For 8 crystals that contain arsenic I calculated the maximum zone-centre phonon frequency without LO shift, density, volume per atom and c-axis lattice thermal conductivity at 300 K with r2SCAN, running the calculations in the unnamed plane-wave code. The table lists the results.

```
crystal     structure  max. phonon at Γ, no LO shift (cm⁻¹)  density (g/cm³)  volume per atom (Å³)  c-axis lattice thermal conductivity at 300 K (W/(m K))
Al6AsN5          P31m                                 725.3            3.567                  11.9                                                      55
Al3AsP2         P-4m2                                 473.4            2.830                  21.3                                                      32
Ga3AsP2         P-4m2                                 380.5            4.550                  21.0                                                      30
AlIn5As3P3       P3m1                                 367.4            4.865                  26.1                                                      17
AlGaIn2As4      P-4m2                                 359.5            5.095                  25.5                                                      16
In3AsP2         P-4m2                                 326.2            5.001                  26.6                                                      27
In6As5P          P3m1                                 315.8            5.407                  28.0                                                      21
In5SbAs3P         R3m                                 307.3            5.405                  29.2                                                      10
```

Most crystals with a higher maximum zone-centre phonon frequency without LO shift also come out with a higher c-axis lattice thermal conductivity at 300 K. Compare AlIn5As3P3 with In3AsP2. With 367.4 cm⁻¹ against 326.2 cm⁻¹, AlIn5As3P3 has a higher maximum zone-centre phonon frequency without LO shift, yet its c-axis lattice thermal conductivity at 300 K of 17 W/(m K) is lower than the 27 W/(m K) of In3AsP2. AlGaIn2As4 is a further exception when compared with In6As5P. Its maximum zone-centre phonon frequency without LO shift of 359.5 cm⁻¹ is higher than the 315.8 cm⁻¹ of In6As5P, and still its c-axis lattice thermal conductivity at 300 K of 16 W/(m K) is lower than the 21 W/(m K) of In6As5P.